For 12 crystals that contain magnesium, the band gap and effective electron mass were calculated with PBEsol in VASP, and the table gathers the results.

```
crystal                band gap (eV)  electron mass (mₑ)
Mg4ZnCdTe6 (Cm)                  1.7               0.152
MgS2 (Pa-3)                      2.3               0.700
CaMg2Hg3O6 (C2/m)                2.1               0.472
MgSc2O4 (R3m)                    2.9               0.810
Mg2GaAgSe2S2 (Pmn2_1)            1.8               0.171
NaMgBO3 (C2/c)                   3.7               0.460
MgSiN2 (Pna2_1)                  4.1               0.355
MgZn4Se2S3 (R3m)                 1.6               0.154
Mg3Hg2S5 (I-4m2)                 1.0               0.179
Mg4TeSeS2 (Pm)                   1.7               0.229
MgCdSeS (Cm)                     1.5               0.153
Mg3Te2S (I-4m2)                  2.0               0.214
```

The largest band gap in the table belongs to MgSiN2, at 4.1 eV, and the smallest band gap to Mg3Hg2S5, at 1.0 eV. Sorting the table by band gap reveals a broad trend: crystals with a larger band gap mostly have a larger effective electron mass too. Mg4ZnCdTe6 and Mg3Hg2S5 do not fit the pattern. The band gap of Mg4ZnCdTe6, 1.7 eV, is larger than that of Mg3Hg2S5, 1.0 eV, but its effective electron mass is smaller: 0.152 mₑ versus 0.179 mₑ. The 7 crystals that contain sulfur have a mean band gap of 1.7 eV, against 2.9 eV for the rest. With PBEsol, calculated band gaps usually come out smaller than in measurements.